## Longitudinal speed of sound, linear thermal expansion coefficient at 300 K, transverse speed of sound and heat capacity at 300 K in crystals that contain boron, calculated values

The longitudinal speed of sound, linear thermal expansion coefficient at 300 K, transverse speed of sound and heat capacity at 300 K of 10 crystals that contain boron are given below. Each value is a calculated result. The calculations used PBEsol in Quantum ESPRESSO 7.5.

| crystal | longitudinal speed of sound (km/s) | linear thermal expansion at 300 K (×10⁻⁶/K) | transverse speed of sound (km/s) | isobaric heat capacity at 300 K (J/(K·mol of atoms)) |
|---|---|---|---|---|
| AlBN2 (P-4m2) | 12.21 | 3.3 | 7.26 | 13 |
| VB2 (P6/mmm) | 11.07 | 5.4 | 7.00 | 15 |
| Sc2ZrB6 (R-3m) | 10.57 | 5.2 | 6.95 | 16 |
| TiNb2B6 (R-3m) | 9.95 | 5.0 | 6.25 | 16 |
| AlB2P3 (Imm2) | 9.60 | 3.1 | 5.80 | 17 |
| HfTiB4 (Pmmm) | 8.60 | 4.8 | 5.61 | 15 |
| ScHfB4 (Pmmm) | 8.49 | 5.1 | 5.57 | 16 |
| BAs (wurtzite) | 7.76 | 3.9 | 4.98 | 17 |
| Hf2VB6 (R-3m) | 7.82 | 5.2 | 4.98 | 16 |
| InBPN (P3m1) | 6.78 | 4.3 | 3.84 | 18 |

The transverse speed of sound mostly grows with the longitudinal speed of sound. A few crystals may break this pattern. The highest transverse speed of sound belongs to AlBN2, with 7.26 km/s. The lowest belongs to InBPN, with 3.84 km/s.